The table lists effective hole mass and density for 9 crystals of four elements. All values were calculated with r2SCAN in VASP 6.6.1.

```json
[
  {"crystal": "HfAg2PbO4", "structure": "P-6m2", "hole mass (mₑ)": 0.6, "density (g/cm³)": 8.311},
  {"crystal": "Hf2GeSnO8", "structure": "Pmmn", "hole mass (mₑ)": 1.7, "density (g/cm³)": 8.073},
  {"crystal": "HfTiSn2O8", "structure": "Imm2", "hole mass (mₑ)": 1.7, "density (g/cm³)": 6.933},
  {"crystal": "Ge2Bi2Te4S", "structure": "Cm", "hole mass (mₑ)": 0.3, "density (g/cm³)": 6.187},
  {"crystal": "Mn2Cd4Se3S3", "structure": "P3m1", "hole mass (mₑ)": 0.4, "density (g/cm³)": 4.736},
  {"crystal": "Cs3SnPb2I9", "structure": "P-3m1", "hole mass (mₑ)": 0.1, "density (g/cm³)": 4.594},
  {"crystal": "Sc3Al2InN6", "structure": "Amm2", "hole mass (mₑ)": 0.4, "density (g/cm³)": 4.305},
  {"crystal": "MgSnSbP", "structure": "I2_12_12_1", "hole mass (mₑ)": 0.2, "density (g/cm³)": 4.177},
  {"crystal": "Al3In2As3P2", "structure": "R3m", "hole mass (mₑ)": 0.3, "density (g/cm³)": 4.136}
]
```

The effective hole mass and the density mostly rise together. Where the effective hole mass is larger, the density is usually higher too. Compare Al3In2As3P2 with Cs3SnPb2I9. The effective hole mass is 0.3 mₑ for Al3In2As3P2 and 0.1 mₑ for Cs3SnPb2I9, so it is larger for Al3In2As3P2. The density is 4.136 g/cm³ for Al3In2As3P2 and 4.594 g/cm³ for Cs3SnPb2I9, which is lower for Al3In2As3P2. The 3 crystals that contain hafnium have a mean density of 7.772 g/cm³. The other crystals have a mean density of 4.689 g/cm³. The density is highest for HfAg2PbO4 (8.311 g/cm³) and lowest for Al3In2As3P2 (4.136 g/cm³).